Sheets that contain selenium: effective hole mass, minimum direct gap, mean nearest-neighbour distance and electron affinity

The table below lists effective hole mass, minimum direct gap, mean nearest-neighbour distance and electron affinity for 9 sheets that contain selenium, all calculated at the PBEsol level with GPAW 26.7.0.

| crystal | hole mass (mₑ) | minimum direct gap (eV) | mean nearest-neighbour distance (Å) | electron affinity (eV) |
|---|---|---|---|---|
| HgPSe2S | 0.41 | 1.49 | 2.21 | 4.3 |
| Mo3Se2S4 | 0.62 | 1.72 | 2.42 | 4.0 |
| HgBiSe2S | 1.88 | 0.85 | 2.43 | 4.5 |
| HgSbSe2S | 0.20 | 0.79 | 2.46 | 5.0 |
| W3MoSe8 | 0.49 | 1.58 | 2.52 | 3.6 |
| Ge4TeSe3 | 0.11 | 0.80 | 2.55 | 3.4 |
| Zr2SeS3 | 0.21 | 0.72 | 2.56 | 5.4 |
| Zr3TeSeS4 | 0.22 | 1.08 | 2.59 | 5.2 |
| Zr3HfSe6S2 | 0.17 | 0.36 | 2.61 | 5.3 |

For effective hole mass, the range runs from 0.11 mₑ for Ge4TeSe3 up to 1.88 mₑ for HgBiSe2S. As a rule, a larger minimum direct gap goes along with a larger effective hole mass in this table. For HgPSe2S and HgBiSe2S, things go the other way: HgPSe2S leads in minimum direct gap with 1.49 eV against 0.85 eV, but its effective hole mass is smaller, at 0.41 mₑ compared with 1.88 mₑ. In the comparison of Ge4TeSe3 with Zr2SeS3, we found a further exception. Here Ge4TeSe3 has the larger minimum direct gap (0.80 eV versus 0.72 eV for Zr2SeS3), and still its effective hole mass is smaller (0.11 mₑ versus 0.21 mₑ).